Below, 10 crystals that contain chlorine are listed together with their band gaps, which were obtained from r2SCAN calculations in VASP 6.6.1. The crystal structures had been relaxed with PBEsol before these calculations were made. The mean atomic mass in the table is not a result of the calculations but follows from the formula.

```
crystal	band gap (eV)	mean atomic mass (u)
Cs4PCl (P-6m2)	0.7	100
TlBiCl4 (Cmmm)	1.9	93
Ba2SrPbI2Cl2F4 (Pm)	4.4	81
LaBrCl2 (Pm)	4.2	72
BaSrIClF2 (Pm)	4.9	71
Cs2TiBr2Cl4 (Imm2)	1.9	68
K4ScTaCl12 (R-3m)	1.9	45
Mn2PCl (R-3m)	0.0	44
Mg3NCl3 (Pm-3m)	3.2	28
K2S2ClO4F (Pm)	2.0	26
```

The smallest band gap was calculated for Mn2PCl and the largest for BaSrIClF2, with values of 0.0 eV and 4.9 eV respectively. Across these crystals, the mean atomic mass gives no clear indication of the band gap. For the 3 entries that contain fluorine, the mean band gap comes to 3.8 eV. The other entries give a mean of 2.0 eV.